### Density of states near the Fermi level and work function across sheets that contain niobium

Using GPAW with r2SCAN, we obtained the density of states near the Fermi level and work function of 13 sheets that contain niobium, listed in the table below. Before these calculations, all structures were relaxed with a different method, PBEsol.

| crystal | DOS within 0.2 eV of the Fermi level (states/eV per atom) | work function (eV) |
|---|---|---|
| Nb2Se3S | 0.7 | 5.773 |
| NbTeSe | 0.7 | 4.786 |
| NbMoTe4 | 0.6 | 5.103 |
| NbWTe4 | 0.6 | 5.029 |
| TaNbSe2S2 | 0.5 | 5.081 |
| NbMoS4 | 0.4 | 6.168 |
| NbSnS4 | 0.4 | 5.708 |
| NbWS4 | 0.4 | 6.047 |
| NbSnSe4 | 0.4 | 5.447 |
| HfNbSe4 | 0.4 | 5.109 |
| NbSnTe4 | 0.3 | 5.016 |
| NbCrSe4 | 0.3 | 5.276 |
| NbFeSe4 | 0.2 | 4.952 |

Across the table, the density of states near the Fermi level and the work function vary without a clear connection. The work function spans from 4.786 eV for NbTeSe to 6.168 eV for NbMoS4.